**Computed values for crystals of space group I4/mmm: effective hole mass and band gap**

For 6 crystals of space group I4/mmm we have calculated the effective hole mass and band gap with r2SCAN, using VASP, and the results are collected in the following table.

\begin{tabular}{lrr}
\hline
crystal & hole mass (mₑ) & band gap (eV) \\
\hline
BaBe2As2 & 0.186 & 0.41 \\
Cs2Sn2BrCl5 & 0.090 & 0.83 \\
YAl4N5 & 0.329 & 1.17 \\
CsAgO & 2.430 & 1.83 \\
Sr3Hf2O7 & 1.401 & 4.23 \\
Na5Cl4F & 2.020 & 5.04 \\
\hline
\end{tabular}

As a broad tendency, the crystals with the larger effective hole mass are also those with the larger band gap, but the tendency admits exceptions. One departure from the rule is found in BaBe2As2, whose effective hole mass of 0.186 mₑ is larger than the 0.090 mₑ of Cs2Sn2BrCl5, while its band gap of 0.41 eV is smaller than the 0.83 eV of Cs2Sn2BrCl5.